We calculated the Debye temperature, longitudinal speed of sound and volume per atom of 10 crystals that contain aluminium with PET-OMat-S, using UPET 0.3.1. The table shows the results.

| crystal | elastic Debye temperature (K) | longitudinal speed of sound (km/s) | volume per atom (Å³) |
|---|---|---|---|
| Al3In5Sb6P2 (Pm) | 234 | 3.98 | 31.21 |
| AlAgTe2 (P-3m1) | 117 | 3.13 | 25.45 |
| Al5GaIn2As8 (Imm2) | 321 | 4.99 | 24.99 |
| Al3Ga2InAs5P (Cm) | 339 | 5.14 | 24.06 |
| Al3Ga3As5P (P3m1) | 362 | 5.36 | 23.19 |
| Ti2AlSb (Pmmm) | 327 | 5.19 | 17.84 |
| AlIn7AsN7 (Pm) | 350 | 5.17 | 16.67 |
| Y4AlInN6 (P3m1) | 363 | 5.90 | 16.65 |
| Al3Rh5 (Cmmm) | 413 | 5.82 | 13.85 |
| Sc2Al2InN5 (C2/m) | 729 | 8.42 | 10.62 |

As a tendency, the longitudinal speed of sound increases with the Debye temperature, so crystals with a higher Debye temperature mostly show a higher longitudinal speed of sound. The tendency does not hold for Al3Ga2InAs5P and Ti2AlSb. Although the Debye temperature of Al3Ga2InAs5P is higher (339 K against 327 K), its longitudinal speed of sound is lower (5.14 km/s against 5.19 km/s). Among these crystals, the Debye temperature is highest for Sc2Al2InN5 (729 K) and lowest for AlAgTe2 (117 K).